The change in volume per atom and distance to the site's neighbours tabulated here were calculated for 13 zinc-doped crystals that contain boron. The calculations used SevenNet-l3i5 and were run in SevenNet.

| crystal | crystal structure | defect | change in volume (%) | mean distance to neighbours (Å) |
|---|---|---|---|---|
| AlBO3 | R-3c | Zn-doped, cell of 40 atoms | 3.05 | 1.7986 |
| GaBO3 | R-3c | Zn-doped, cell of 40 atoms | 2.55 | 1.8082 |
| Ga2B3N5 | Cm | Zn-doped, cell of 30 atoms | -0.17 | 1.9674 |
| AlBN2 | Pmc2_1 | Zn-doped, cell of 64 atoms | 2.10 | 1.9992 |
| Cr2AlB2 | Cmmm | Zn-doped, cell of 25 atoms | 0.36 | 2.2838 |
| AlCu2BS4 | I-4 | Zn-doped, cell of 32 atoms | 0.29 | 2.3241 |
| CuBS2 | I-42d | Zn-doped, cell of 40 atoms | 0.59 | 2.3354 |
| GaB2P3 | Cmc2_1 | Zn-doped, cell of 24 atoms | -0.55 | 2.3469 |
| MnB2 | P6/mmm | Zn-doped, cell of 24 atoms | 3.25 | 2.3577 |
| CuBSe2 | I-42d | Zn-doped, cell of 40 atoms | 0.80 | 2.4793 |
| MgB2 | P6/mmm | Zn-doped, cell of 72 atoms | -0.08 | 2.4968 |
| In2BAs2P | I-4m2 | Zn-doped, cell of 30 atoms | 2.28 | 2.5601 |
| GaBSb2 | P3m1 | Zn-doped, cell of 72 atoms | 1.23 | 2.6349 |

The largest distance to the site's neighbours in the table belongs to Zn-doped GaBSb2 (2.6349 Å). The smallest distance to the site's neighbours belongs to Zn-doped AlBO3 (1.7986 Å). No clear relationship between the distance to the site's neighbours and the change in volume per atom emerges from this table. Although the distance to the site's neighbours of Zn-doped CuBS2 (2.3354 Å) is close to that of Zn-doped MnB2 (2.3577 Å), their changes in volume per atom differ markedly: 0.59 % against 3.25 %.